Below are 15 crystals of space group I-42d with their maximum zone-centre phonon frequency without LO shift, elastic constant C13 and Young's modulus, each calculated with PBE using VASP.

| crystal | max. phonon at Γ, no LO shift (cm⁻¹) | C13 (GPa) | Young's modulus (GPa) |
|---|---|---|---|
| MgHfAs2 | 236.98 | 47.74 | 34.5 |
| HfSe2 | 237.28 | 6.39 | 13.0 |
| ZnGeAs2 | 256.35 | 42.55 | 91.5 |
| GeSe2 | 278.83 | 14.82 | 25.0 |
| LiInTe2 | 304.96 | 20.01 | 27.9 |
| LiInS2 | 357.75 | 32.26 | 44.0 |
| SiSe2 | 430.44 | 17.93 | 34.5 |
| SiS2 | 526.12 | 22.80 | 45.0 |
| MgZnO2 | 528.84 | 108.52 | 116.3 |
| BeSiAs2 | 541.93 | 47.79 | 138.1 |
| ZnBeS2 | 544.93 | 59.08 | 117.5 |
| MgSnN2 | 613.48 | 102.17 | 153.8 |
| LiBS2 | 670.40 | 57.14 | 99.2 |
| SiSnC2 | 781.34 | 110.21 | 302.3 |
| Si2PbN4 | 889.70 | 142.74 | 209.6 |

The maximum zone-centre phonon frequency without LO shift tends to be higher where the Young's modulus is higher. Compare ZnGeAs2 and SiSe2: the Young's modulus is 91.5 GPa against 34.5 GPa, the maximum zone-centre phonon frequency without LO shift 256.35 cm⁻¹ against 430.44 cm⁻¹, so ZnGeAs2 combines a higher Young's modulus with a maximum zone-centre phonon frequency without LO shift that is lower.